Minimum direct gaps of crystals of space group Imm2 that contain oxygen

The table below gives the minimum direct gaps of 6 crystals of space group Imm2 that contain oxygen, calculated with rSCAN in VASP. The crystal structures were relaxed beforehand with PBE, a different method from the one used for the values here. The column for mean atomic mass follows from each formula alone and is independent of the calculations.

| crystal | mean atomic mass (u) | minimum direct gap (eV) |
|---|---|---|
| Mg3ZnO4 | 25 | 3.27 |
| LaYAl2O6 | 38 | 4.71 |
| LaScAl2O6 | 33 | 4.20 |
| LaAl2BiO6 | 50 | 3.73 |
| LaLuAl2O6 | 46 | 5.07 |
| NaNO2 | 17 | 2.99 |

In terms of minimum direct gap, LaLuAl2O6 (5.07 eV) and NaNO2 (2.99 eV) mark the two ends of the range. There is a general tendency for the minimum direct gap to be larger where the mean atomic mass is higher, although the pattern is not strict. LaAl2BiO6 and LaYAl2O6 illustrate an exception: the mean atomic mass of LaAl2BiO6 (50 u) is higher than that of LaYAl2O6 (38 u), but the minimum direct gap of LaAl2BiO6 (3.73 eV) is smaller than that of LaYAl2O6 (4.71 eV).